Table lists 8 crystals of space group I4/mmm with volume per atom and density, calculated with PBE in the unnamed code. The mean atomic mass needs no calculation and is given from the formula.

```
crystal   volume per atom (Å³)  density (g/cm³)  mean atomic mass (u)
W2Mo                     16.02           16.022                   155
FeNi3                    11.11            8.664                    58
Mn                       12.29            7.423                    55
Si2Bi2Te                 29.95            6.672                   120
Ti3Ge4                   16.27            6.328                    62
Cd3SnS4                  21.74            5.579                    73
Ba2Sc                    45.18            3.915                   107
Sr                       53.77            2.706                    88
```

Where the volume per atom is larger, the density is mostly lower. W2Mo and FeNi3 go against the trend. Volume per atom: 16.02 Å³ and 11.11 Å³. Density: 16.022 g/cm³ and 8.664 g/cm³, so the density of W2Mo is higher. Density of W2Mo exceeds that of FeNi3 while its volume per atom is larger. Explanation: heavier atoms, with a mean atomic mass of 155 u for W2Mo and 58 u for FeNi3. Volume per atom is almost the same for W2Mo and Ti3Ge4, 16.02 Å³ and 16.27 Å³. Density differs clearly: 16.022 g/cm³ and 6.328 g/cm³. Of all entries, W2Mo has the highest density and Sr the lowest (16.022 g/cm³ and 2.706 g/cm³).